## Computed band gaps for crystals of space group Pmc2_1

For 7 crystals of space group Pmc2_1, the table lists band gaps. These are calculated values, obtained with HSE06@PBE in GPAW. For the geometries, I used structures that had been relaxed with r2SCAN beforehand. I worked out the mean atomic mass from each formula, so it isn't a product of the calculations.

<table>
<tr><th>crystal</th><th>band gap (eV)</th><th>mean atomic mass (u)</th></tr>
<tr><td>Cd2SeS</td><td>1.7</td><td>84.0</td></tr>
<tr><td>HgSnH2O4</td><td>1.7</td><td>48.2</td></tr>
<tr><td>HgGeH2O4</td><td>1.9</td><td>42.4</td></tr>
<tr><td>HgSiH2O4</td><td>2.3</td><td>36.8</td></tr>
<tr><td>HfWO5</td><td>2.6</td><td>63.2</td></tr>
<tr><td>AlBN2</td><td>5.6</td><td>16.5</td></tr>
<tr><td>CaF2</td><td>8.8</td><td>26.0</td></tr>
</table>

Broadly, the larger the band gap, the lower the mean atomic mass, though the rule is not strict. Take HfWO5 and HgGeH2O4, which do not fit: the band gap of HfWO5 is larger (2.6 eV, against 1.9 eV for HgGeH2O4), whilst its mean atomic mass is higher (63.2 u, against 42.4 u).

Going down the group in the series HgSiH2O4 2.3 eV, HgGeH2O4 1.9 eV, HgSnH2O4 1.7 eV, the band gap falls at every step. The mean band gap is 2.1 eV for the 4 crystals that contain oxygen and 5.4 eV for all the others.